## Table of calculated change in volume per atom and distance to the site's neighbours: point defects in crystals that contain fluorine

The table below lists the change in volume per atom and distance to the site's neighbours of 10 point defects in crystals that contain fluorine. All values were calculated with PET-OMat-S in UPET 0.3.1.

```
crystal,crystal structure,defect,change in volume (%),mean distance to neighbours (Å)
Pt3PO4F3,R3,12.5% N,-1.6,1.803
NaCoF4,Cmmm,6.25% O,-0.6,1.615
Cu2NF,P-4m2,12.5% C,-0.4,1.899
RbZnF3,cubic perovskite,"Al-doped, cell of 40 atoms",-0.3,1.860
RbCdF3,cubic perovskite,"In-doped, cell of 35 atoms",0.0,2.129
KNiF3,cubic perovskite,16.7% O,0.4,1.940
InOF,Fddd,"Sn-doped, cell of 24 atoms",0.9,2.124
NaF,rock salt,"Ag-doped, cell of 32 atoms",1.8,2.456
CaCdF4,P4/mmm,"Y-doped, cell of 24 atoms",3.4,2.287
Cs2MgZnF6,Fm-3m,"Cu-doped, cell of 40 atoms",5.4,2.249
```

The change in volume per atom and the distance to the site's neighbours mostly move in the same direction. A crystal with a larger change in volume per atom usually also has a larger distance to the site's neighbours. Compare Cu-doped Cs2MgZnF6 and Ag-doped NaF: the change in volume per atom is larger for Cu-doped Cs2MgZnF6 (5.4 % as opposed to 1.8 %), yet the distance to the site's neighbours of Cu-doped Cs2MgZnF6 is smaller, at 2.249 Å against 2.456 Å. At the upper end of the change in volume per atom values is Cu-doped Cs2MgZnF6, with 5.4 %. At the lower end is Pt3PO4F3 with 12.5% N, with −1.6 %.